Mean nearest-neighbour distance, density and minimum direct gap of crystals that contain lithium, calculated values

The following table gives mean nearest-neighbour distance, density and minimum direct gap for 13 crystals that contain lithium. The values were obtained from optB88-vdW calculations performed with VASP 6.6.1. The values of mean atomic mass derive from the composition, not from the calculations.

```
crystal               mean atomic mass (u)  mean nearest-neighbour distance (Å)  density (g/cm³)  minimum direct gap (eV)
Li2NbSbO6 (R3)                        32.5                               1.9859             4.73                      2.9
Li2NbPO6 (R3)                         23.4                               1.8157             4.03                      3.3
Li3Bi (Fm-3m)                         57.4                               2.8971             5.10                      1.2
Li3As (Fm-3m)                         23.9                               2.6507             2.77                      2.5
Li2S (antifluorite)                   15.3                               2.4706             1.64                      4.3
LiCl (wurtzite)                       21.2                               2.3668             1.72                      5.9
LiNb2AgO6 (R3)                        39.7                               1.9848             5.51                      2.1
Li2Te (antifluorite)                  47.2                               2.8207             3.40                      3.2
Li2BeSnS4 (I-4)                       33.7                               2.2401             2.82                      2.4
Li3Sb (Fm-3m)                         35.6                               2.8336             3.38                      2.5
Li2InRhO4 (P-3m1)                     37.0                               1.8645             4.79                      0.5
Li2ScRhO4 (P-3m1)                     28.2                               1.8518             3.82                      1.4
Li2Se (antifluorite)                  31.0                               2.6009             2.85                      3.4
```

- Of all entries, the minimum direct gap is largest for LiCl, at 5.9 eV, and smallest for Li2InRhO4, at 0.5 eV.
- Crystals with a larger minimum direct gap tend to have a lower density.
- Li2NbPO6 and Li2BeSnS4 run against this tendency. The minimum direct gap of Li2NbPO6 is larger (3.3 eV against 2.4 eV), yet its density is higher (4.03 g/cm³ against 2.82 g/cm³).
- A further exception concerns Li2Te and Li3As. Li2Te has the larger minimum direct gap (3.2 eV against 2.5 eV), yet its density (3.40 g/cm³) is higher than that of Li3As (2.77 g/cm³).